## Crystals that contain lutetium: band gap and effective hole mass

The table lists the band gap and effective hole mass of 7 crystals that contain lutetium, calculated with r2SCAN+D3(BJ) in the unnamed plane-wave code.

```
crystal            band gap (eV)  hole mass (mₑ)
LuNbO4 (I4_1/a)             4.22             2.0
LaLuAl2O6 (P-3m1)           3.98             2.1
LuYIn2O6 (Imm2)             2.74             1.3
LaLuO3 (P-6m2)              2.24             1.8
LuYSe2F2 (R-3m)             2.15             0.4
Lu2GeTe (I-42d)             0.65             0.6
Lu4TeSeC2 (R3m)             0.31             0.6
```

As a rule, a larger effective hole mass goes with a larger band gap in this table. Compare Lu4TeSeC2 and LuYSe2F2: the effective hole mass is 0.6 mₑ against 0.4 mₑ, the band gap 0.31 eV against 2.15 eV, so Lu4TeSeC2 combines a larger effective hole mass with a band gap that is smaller. Mean band gap: 3.29 eV for the 4 crystals that contain oxygen, 1.04 eV for the rest. The band gap ranges from 0.31 eV for Lu4TeSeC2 to 4.22 eV for LuNbO4. The calculations say nothing about whether all of these crystals can be made. Some have been described only on paper.